Crystals of two elements: densities of states near the Fermi level

This log entry collects the densities of states near the Fermi level of 6 crystals of two elements, calculated at the WC level in PySCF. Before these calculations, all crystal structures had been relaxed with PBE. Mean atomic mass comes from the chemical formula, not from the calculations.

```
crystal,mean atomic mass (u),DOS within 0.2 eV of the Fermi level (states/eV per atom)
NbN (WC type),53,0.1
TiC (P6_3mc),30,0.1
Ge3C (P3m1),57,0.1
CuAu (P4/mmm),130,0.3
TaC (P6_3mc),96,0.4
ErAl2 (cubic Laves),74,2.7
```

Crystals with a higher mean atomic mass tend to have a higher density of states near the Fermi level as well, though not in every case. Compared with ErAl2, CuAu has a higher mean atomic mass, 130 u against 74 u, and nevertheless a lower density of states near the Fermi level, 0.3 states/eV per atom against 2.7 states/eV per atom.